Crystals that contain platinum compared by elastic constant C44, shear modulus and volume per atom

Tabulated are calculated elastic constant C44, shear modulus and volume per atom (PBEsol, VASP) for 10 crystals that contain platinum.

```
crystal	C44 (GPa)	shear modulus (GPa)	volume per atom (Å³)
Cs2PtBr6 (Fm-3m)	8.0	6.6	33.259
BaCdPt (P-6m2)	20.5	9.0	27.822
Hg2Pt (P4/mmm)	34.6	31.5	21.919
LuPtBi (half-Heusler)	45.4	44.5	23.628
Ti4PdPt3Sn4 (P-43m)	68.2	58.7	19.375
TaInPt (half-Heusler)	80.2	70.8	19.779
CdPt7 (Fm-3m)	88.1	71.3	15.336
TaAlPt (half-Heusler)	101.0	84.2	18.094
Ti2PtW (P4/mmm)	84.6	87.5	15.171
Co3Pt (Cu3Au type)	164.4	112.7	11.708
```

- Where the volume per atom is larger, the shear modulus is usually lower.
- The trend does not hold for LuPtBi and Hg2Pt: with a larger volume per atom (23.628 Å³ against 21.919 Å³), LuPtBi has a higher shear modulus (44.5 GPa against 31.5 GPa).
- Extremes of volume per atom: Cs2PtBr6 at 33.259 Å³ and Co3Pt at 11.708 Å³.